**Point defects in crystals that contain oxygen: defect formation energy and maximum shift of a host atom**

The following table gives the defect formation energy and maximum shift of a host atom for 8 point defects in crystals that contain oxygen. The values are results of SevenNet-l3i5 calculations run in SevenNet.

\begin{tabular}{lrrrr}
\hline
crystal & crystal structure & defect & defect formation energy (eV) & max. shift of a host atom (Å) \\
\hline
MgTaNbO6 & P4\_2nm & Ta-on-Nb antisite, cell of 36 atoms & -1.180 & 0.01 \\
SiGe2SnO8 & Cmmm & Li interstitial, cell of 25 atoms & -0.391 & 0.18 \\
Ba2HfNbO6 & P4/mmm & Ba vacancy, cell of 29 atoms & 2.641 & 0.11 \\
ScAlGa2O6 & Cm & O vacancy (next to 1 Ga), cell of 29 atoms & 4.777 & 0.62 \\
Ba2ZrSnO6 & P4/mmm & O vacancy (next to 2 Sn), cell of 29 atoms & 4.303 & 0.43 \\
NaLiTaNbO6 & C2 & Cu interstitial, cell of 31 atoms & 2.087 & 0.13 \\
HfTiPb2O6 & P4mm & Ti vacancy, cell of 39 atoms & 11.703 & 1.56 \\
KNaTiO3 & C2/c & K vacancy, cell of 35 atoms & 3.010 & 0.18 \\
\hline
\end{tabular}

Of all crystals listed, the Ti vacancy in HfTiPb2O6 shows the highest defect formation energy (11.703 eV). At the other end of the range stands the Ta-on-Nb antisite in MgTaNbO6, with −1.180 eV. In general, the maximum shift of a host atom is larger where the defect formation energy is higher. The trend does not hold for all pairs. The defect formation energy of the Ba vacancy in Ba2HfNbO6 is higher than that of the Li interstitial in SiGe2SnO8 (2.641 eV against −0.391 eV), but its maximum shift of a host atom is smaller (0.11 Å against 0.18 Å). For the rest of the table the mean defect formation energy is 4.680 eV, whereas for the 3 crystals that contain niobium it is 1.183 eV. The defect energies are given for neutral defects, with atoms exchanged with the pure elements.